Calculated with LDA in VASP 6.6.1, the ionisation energy, band gap and electron affinity of 8 films that contain aluminium are set out below. The structures used had previously been relaxed with PBEsol.

```
crystal         crystal structure    film  ionisation energy (eV)  band gap (eV)  electron affinity (eV)
Al2AsP(100)                Pmn2_1   5.9 Å                     5.6           0.28                   5.350
Al5InN6(010)                 C2/m  13.3 Å                     4.7           0.41                   4.239
AlInP2(11-20)                 R3m   8.0 Å                     5.7           1.35                   4.363
AlP(11-20)               wurtzite   3.9 Å                     6.2           2.12                   4.036
Al2S3(0001)                  R-3c   8.2 Å                     7.2           2.29                   4.891
AlAgSeS(010)                   Cc   4.1 Å                     6.3           2.45                   3.871
Al5GaN6(10-10)               P31m  14.1 Å                     6.1           2.96                   3.190
AlGaO3(100)                  C2/m  17.5 Å                     7.1           3.10                   4.044
```

There is a general tendency for a higher ionisation energy to be accompanied by a larger band gap. One departure from the tendency involves Al2S3(0001) and Al5GaN6(10-10). Although Al2S3(0001) has the higher ionisation energy of the two, at 7.2 eV against 6.1 eV, its band gap of 2.29 eV is smaller than the 2.96 eV of Al5GaN6(10-10). Averaged over the 3 crystals that contain phosphorus, the band gap is 1.25 eV. For the others the mean is 2.24 eV. At 3.10 eV, the band gap of AlGaO3(100) is the largest in the table. The band gap of Al2AsP(100), at 0.28 eV, is the smallest.